# Crystals of space group Pmmm compared by densities of states near the Fermi level

This table covers 14 crystals of space group Pmmm. Its columns hold the densities of states near the Fermi level, which we obtain from revTPSS calculations in VASP. The calculations start from crystal structures that PBE has already relaxed. The column of mean atomic mass needs no calculation. We read it off the formula. We cannot tell from such calculations whether every crystal here can be made. A few of them exist only on paper.

```
crystal	mean atomic mass (u)	DOS within 0.2 eV of the Fermi level (states/eV per atom)
Zr2TaNbSi4	71.1	0.479
Cd3TeC	95.4	0.233
Ta3NbC4	85.5	0.313
Ti2AlCu	46.6	0.992
CoNiPt2	126.9	1.117
Zr2NbVSi4	54.8	0.514
AlInBi2	139.9	0.443
Ta3NbP4	95.0	0.636
TiTaSiGe	82.4	0.477
Ta2AlCu	113.1	0.531
NiPdPt2	138.8	1.347
Ta3NbSi4	93.5	0.581
ZrTaSiGe	93.2	0.464
NiIrW2	154.6	0.694
```

Of all entries, NiPdPt2 shows the highest density of states near the Fermi level (1.347 states/eV per atom), while Cd3TeC shows the lowest density of states near the Fermi level (0.233 states/eV per atom). In this table, the density of states near the Fermi level and the mean atomic mass show no clear relation.